Each of the 10 films with (11-20) faces below was calculated with LDA in CP2K, and the table gives the resulting density of states near the Fermi level, work function and surface energy.

```
crystal          crystal structure    film  DOS within 0.2 eV of the Fermi level (states/eV per atom)  work function (eV)  surface energy (J/m²)
NiTeSe(11-20)                 P3m1   9.3 Å                                                       0.54                 5.0                   0.87
Al2CS(11-20)                   R3m   8.5 Å                                                       0.24                 3.9                   1.30
CdSnTe2(11-20)                R-3m   6.5 Å                                                       0.35                 4.8                   0.52
NiGe(11-20)                   R-3m   7.0 Å                                                       0.62                 4.6                   1.09
ScCoTeSe(11-20)               P3m1   3.7 Å                                                       1.20                 4.6                   0.64
NiS(11-20)                     R3m  14.1 Å                                                       0.41                 5.2                   1.04
Zr(11-20)                      hcp  11.1 Å                                                       1.16                 3.5                   1.93
AlCu(11-20)                   R-3m   8.2 Å                                                       0.44                 4.6                   1.42
ZnCoAsBr(11-20)                R3m   5.3 Å                                                       0.85                 4.8                   0.47
VN(11-20)                  WC type   6.8 Å                                                       0.65                 4.5                   4.01
```

Of the crystals in the table, NiS(11-20) has the largest work function, 5.2 eV, and Zr(11-20) the smallest, 3.5 eV. Crystals with a larger work function mostly have a lower surface energy, though not in every case. This does not hold for NiS(11-20) against CdSnTe2(11-20). With 5.2 eV its work function is larger than the 4.8 eV of CdSnTe2(11-20), but its surface energy is higher: 1.04 J/m² compared with 0.52 J/m². Taking only the 3 crystals that contain nickel, the mean work function comes to 4.9 eV, against 4.4 eV for the remaining ones.